# Formation energy, density and volume per atom across crystals of space group P3m1

Calculations with PBE in VASP 6.6.1 supplied the formation energy, density and volume per atom for the 9 crystals of space group P3m1 listed here. The mean atomic mass is included for reference. It depends only on the formula and not on any calculation.

```
crystal     formation energy (eV/atom)  mean atomic mass (u)  density (g/cm³)  volume per atom (Å³)
GaBiN2                          0.3322                 76.68             7.73                16.468
ZrSi3Ge4                        0.1500                 58.25             4.09                23.654
B2PN                           -0.2473                 16.65             3.12                 8.851
MnCdTe2                        -0.2691                105.64             5.14                34.123
AlGa4BiN6                      -0.3069                 49.91             6.45                12.850
GaAlP2                         -0.5182                 39.66             3.16                20.873
AlMoN2                         -0.6295                 37.74             5.53                11.333
Zn6TeSe5                       -0.6461                 76.23             5.15                24.581
Mg3Zn2CdS6                     -1.0656                 42.37             3.12                22.566
```

Among these crystals, MnCdTe2 has the largest volume per atom, at 34.123 Å³, and B2PN the smallest, at 8.851 Å³. Broadly speaking, mean atomic mass and volume per atom increase together in this table.

The trend fails for GaBiN2 against ZrSi3Ge4: GaBiN2 leads in mean atomic mass (76.68 u against 58.25 u), but its volume per atom is smaller (16.468 Å³ against 23.654 Å³). The comparison of AlGa4BiN6 with GaAlP2 yields a further exception. Here AlGa4BiN6 shows the higher mean atomic mass, 49.91 u against 39.66 u for GaAlP2, and still its volume per atom is smaller, namely 12.850 Å³ rather than 20.873 Å³. A mean volume per atom of 12.376 Å³ is found for the 4 entries that contain nitrogen, compared with 25.159 Å³ for the rest.